For 8 crystals of two elements, the Fermi velocity, minimum optical phonon frequency, maximum zone-centre phonon frequency without LO shift and density were computed with VASP 6.6.1 using r2SCAN. The values are collected in the table below.

<table>
<tr><th>crystal</th><th>structure</th><th>mean Fermi velocity (×10⁵ m/s)</th><th>min. optical phonon at Γ (cm⁻¹)</th><th>max. phonon at Γ, no LO shift (cm⁻¹)</th><th>density (g/cm³)</th></tr>
<tr><td>PdBi</td><td>NiAs type</td><td>9.116</td><td>88.00</td><td>175.26</td><td>11.6</td></tr>
<tr><td>Ir3Si</td><td>Cu3Au type</td><td>2.812</td><td>61.72</td><td>210.24</td><td>18.2</td></tr>
<tr><td>WMo3</td><td>Cmmm</td><td>7.621</td><td>105.00</td><td>262.25</td><td>12.4</td></tr>
<tr><td>V3W</td><td>Fm-3m</td><td>4.443</td><td>203.68</td><td>286.02</td><td>10.0</td></tr>
<tr><td>V2N</td><td>CdI2 type</td><td>4.084</td><td>214.38</td><td>611.40</td><td>6.1</td></tr>
<tr><td>CoB</td><td>NiAs type</td><td>5.468</td><td>278.27</td><td>758.51</td><td>7.2</td></tr>
<tr><td>ZrH2</td><td>fluorite</td><td>2.674</td><td>1036.83</td><td>1230.85</td><td>5.6</td></tr>
<tr><td>CdN2</td><td>P6/mmm</td><td>3.681</td><td>39.31</td><td>2375.39</td><td>4.4</td></tr>
</table>

A higher maximum zone-centre phonon frequency without LO shift generally goes along with a lower density in this table. The tendency is not without exceptions. Thus Ir3Si has a higher maximum zone-centre phonon frequency without LO shift than PdBi (210.24 cm⁻¹ against 175.26 cm⁻¹), yet its density is higher: 18.2 g/cm³ compared with 11.6 g/cm³. No crystal in the table exceeds Ir3Si in density (18.2 g/cm³), and none falls below CdN2 (4.4 g/cm³).